The table lists 8 crystals that contain lead with their formation energy, volume per atom and band gap. All values were calculated with PBE+D3(BJ) in VASP.

| crystal | formation energy (eV/atom) | volume per atom (Å³) | band gap (eV) |
|---|---|---|---|
| PbBi6Te10 (R-3m) | -0.2493 | 33.664 | 0.3 |
| SiGePb2C4 (P3m1) | 0.9662 | 14.769 | 0.3 |
| PtPbS4 (P-3m1) | -0.2460 | 20.129 | 0.0 |
| TiPbBr6 (R3) | -1.2820 | 31.764 | 1.4 |
| SiPbAs2 (R3m) | 0.1565 | 28.340 | 0.0 |
| PbBi6S10 (R-3m) | -0.4902 | 25.517 | 0.6 |
| Nb2PbBi2O9 (I4/mmm) | -2.0354 | 13.575 | 1.3 |
| PbBi6Se10 (R-3m) | -0.4188 | 28.236 | 0.2 |

- The band gap and the formation energy tend to move in opposite ways. A larger band gap usually comes with a lower formation energy.
- Among the departures from this tendency is SiGePb2C4. Its band gap of 0.3 eV exceeds the 0.0 eV of PtPbS4, whereas its formation energy (0.9662 eV/atom) is higher than the -0.2460 eV/atom found for PtPbS4.
- The band gap shows no steady trend along PbBi6S10 0.6 eV, PbBi6Se10 0.2 eV, PbBi6Te10 0.3 eV, even though only one element changes down a group.